**A table of volume per atom and density for crystals of space group Cmmm**

We calculated the volume per atom and density of 11 crystals of space group Cmmm with PBE, using the unnamed plane-wave code, and list them in the table. The column with the mean atomic mass comes from the formula of each crystal, not from the calculations.

| crystal | volume per atom (Å³) | density (g/cm³) | mean atomic mass (u) |
|---|---|---|---|
| WMo | 15.86 | 14.65 | 139.9 |
| Mo5Si | 15.34 | 9.16 | 84.6 |
| Ge3Te2S | 30.73 | 4.55 | 84.2 |
| As | 20.08 | 6.20 | 74.9 |
| Ge | 19.35 | 6.23 | 72.6 |
| Zr3SeS2 | 22.69 | 5.08 | 69.5 |
| Sc2As3Se3 | 26.89 | 4.26 | 68.9 |
| CeHf3O8 | 13.61 | 8.17 | 67.0 |
| HfF5 | 19.67 | 3.85 | 45.6 |
| SrB2 | 16.53 | 3.66 | 36.4 |
| CaS2 | 22.72 | 2.54 | 34.7 |

Crystals with a higher density tend to have a higher mean atomic mass as well. Not every pair fits, however. Compared with Ge3Te2S, CeHf3O8 has the higher density, 8.17 g/cm³ against 4.55 g/cm³, and still its mean atomic mass of 67.0 u is lower than the 84.2 u of Ge3Te2S. Comparing Ge3Te2S with CeHf3O8, the heavier atoms of Ge3Te2S would by themselves raise its density, but they occupy more room, 30.73 Å³ per atom against 13.61 Å³. As density is the mean atomic mass over the volume per atom, this difference in volume is what makes Ge3Te2S the less dense of the two. Averaged over the 3 crystals that contain sulfur, the density comes to 4.06 g/cm³. For the remaining crystals the mean is 7.02 g/cm³. Among these crystals, CaS2 has the lowest density, 2.54 g/cm³, and WMo the highest, 14.65 g/cm³.